Using r2SCAN+rVV10 in VASP, we computed the density of states near the Fermi level and Fermi velocity of 12 elemental crystals. The table summarizes these results. The geometries come from an earlier relaxation with PBEsol.

| crystal | DOS within 0.2 eV of the Fermi level (states/eV per atom) | mean Fermi velocity (×10⁵ m/s) |
|---|---|---|
| Pd (hcp) | 2.17 | 2.7 |
| Pd (P6_3/mmc) | 2.03 | 2.5 |
| Ni (hcp) | 1.68 | 2.4 |
| V (bcc) | 1.65 | 4.2 |
| Rh (fcc) | 1.20 | 6.5 |
| Fe (hcp) | 1.16 | 3.8 |
| Tc (hcp) | 0.96 | 5.5 |
| Ir (fcc) | 0.86 | 8.3 |
| Co (hcp) | 0.77 | 4.1 |
| Co (fcc) | 0.66 | 5.3 |
| W (bcc) | 0.39 | 8.7 |
| Cu (fcc) | 0.28 | 11.5 |

At 2.17 states/eV per atom, Pd (hcp) shows the highest density of states near the Fermi level of the set. Cu shows the lowest, with 0.28 states/eV per atom. Crystals with a higher Fermi velocity tend to have a lower density of states near the Fermi level. The trend is not strict. An exception appears for Rh and Co (hcp). Their Fermi velocities are 6.5 ×10⁵ m/s and 4.1 ×10⁵ m/s, so the Fermi velocity of Rh is higher. Their densities of states near the Fermi level are 1.20 states/eV per atom and 0.77 states/eV per atom, so the density of states near the Fermi level of Rh is higher. The comparison of Pd (hcp) with Ni gives another counterexample. For Pd (hcp), the Fermi velocity is 2.7 ×10⁵ m/s, and for Ni, it is 2.4 ×10⁵ m/s. Despite the higher Fermi velocity, Pd (hcp) has a density of states near the Fermi level of 2.17 states/eV per atom, which is higher than the 1.68 states/eV per atom of Ni.